### Reading a table of change in volume per atom and distance to the site's neighbours for point defects in crystals that contain magnesium

We calculated the change in volume per atom and distance to the site's neighbours of 10 point defects in crystals that contain magnesium with SevenNet-0+D3(BJ), running the calculations in SevenNet 0.13.0. The table gathers the results.

```
crystal     crystal structure                                            defect  change in volume (%)  mean distance to neighbours (Å)
MgZn2Cd2O5                R3m                        Sn-doped, cell of 30 atoms                   0.4                           2.1534
Mg2TiO4                  Imma                        Ag-doped, cell of 28 atoms                   2.6                           2.1407
MgS                 rock salt                        Se-doped, cell of 54 atoms                   0.7                           2.6370
Mg2OsH6                 Fm-3m                        Sc-doped, cell of 36 atoms                   0.2                           2.3415
CaMg2As2                P-3m1                        Si-doped, cell of 30 atoms                   0.5                           2.7870
Mg2Ge            antifluorite                        Al-doped, cell of 48 atoms                  -0.4                           2.6507
MgZn2O3                 I-4m2                        La-doped, cell of 30 atoms                   5.6                           2.2891
Mg2SiGeN4                  Pc                        Sb-doped, cell of 32 atoms                   3.9                           2.0357
MgCl2                    R-3m  6.25% Se, +2% biaxial strain in the (0001) plane                  -0.4                           2.6838
MgO2                     Pa-3                                          12.5% Cl                   9.0                           1.9415
```

- Averaged over the 4 crystals that contain oxygen, the change in volume per atom is 4.4 %, compared with 0.8 % for the remaining crystals.
- As a rough rule, crystals with a larger change in volume per atom tend to have a smaller distance to the site's neighbours.
- Se-doped MgS and Sn-doped MgZn2Cd2O5 run against this tendency. Se-doped MgS has the larger change in volume per atom of the two (0.7 % and 0.4 %), while its distance to the site's neighbours is larger (2.6370 Å and 2.1534 Å).
- A second case worth looking at involves Si-doped CaMg2As2 and Sc-doped Mg2OsH6. Here Si-doped CaMg2As2 has the larger change in volume per atom, with 0.5 % against 0.2 % for Sc-doped Mg2OsH6. Its distance to the site's neighbours, however, is larger, at 2.7870 Å compared with 2.3415 Å for Sc-doped Mg2OsH6.